Here we report the formation energy, maximum zone-centre phonon frequency without LO shift and minimum optical phonon frequency for 9 crystals that contain cadmium, all calculated with PET-OMat-S using UPET 0.3.1.

| crystal | structure | formation energy (eV/atom) | max. phonon at Γ, no LO shift (cm⁻¹) | min. optical phonon at Γ (cm⁻¹) |
|---|---|---|---|---|
| Cd7Ge | P4/mmm | 0.06 | 113.67 | 22 |
| Cd2AsCl | R-3m | -0.40 | 147.99 | -51 |
| ZnCdTe2 | R3m | -0.45 | 164.01 | 33 |
| Cd2SeS | P4/mmm | -0.48 | 188.28 | 31 |
| Zn2CdHgS4 | P-42m | -0.58 | 288.84 | 42 |
| MgZn3CdSe5 | R3m | -0.78 | 305.61 | 30 |
| LiMgCd | half-Heusler | 0.07 | 338.07 | 119 |
| CdP2 | Pna2_1 | -0.12 | 449.19 | 57 |
| Li2Cd2SbN | R3m | -0.06 | 485.90 | -90 |

The maximum zone-centre phonon frequency without LO shift varies without any clear dependence on the formation energy. LiMgCd has the highest formation energy in the table, at 0.07 eV/atom, and MgZn3CdSe5 has the lowest, at -0.78 eV/atom. For the 3 crystals that contain zinc, the formation energy averages -0.60 eV/atom, compared with -0.15 eV/atom for the rest. When the phonon table shows a negative frequency, the calculation has found an imaginary mode, so the structure is not stable in its present form.